### On the Fermi velocity and maximum atomic spin moment of crystals that contain cobalt

Calculations with LDA in SIESTA gave the Fermi velocity and maximum atomic spin moment listed here for 9 crystals that contain cobalt.

```
crystal,structure,mean Fermi velocity (×10⁵ m/s),max. spin moment of an atom (μB)
ZrCo,CsCl type,4.29,0.000
CoRu,R-3m,4.14,0.000
Al2CoIr,P4/mmm,3.55,0.000
CdCoS2,R3m,3.37,0.768
MnCo3,P-6m2,2.68,1.108
CoS,P4/nmm,2.52,0.000
AlCoCuIr,P3m1,2.20,0.561
CoO,rock salt,1.77,1.928
CoCu2,fluorite,1.42,1.239
```

Where the Fermi velocity was higher, the maximum atomic spin moment was usually smaller. A counterexample was CdCoS2 compared with CoS. Its Fermi velocity of 3.37 ×10⁵ m/s exceeded the 2.52 ×10⁵ m/s of CoS, but its maximum atomic spin moment of 0.768 μB was larger than the 0.000 μB of CoS.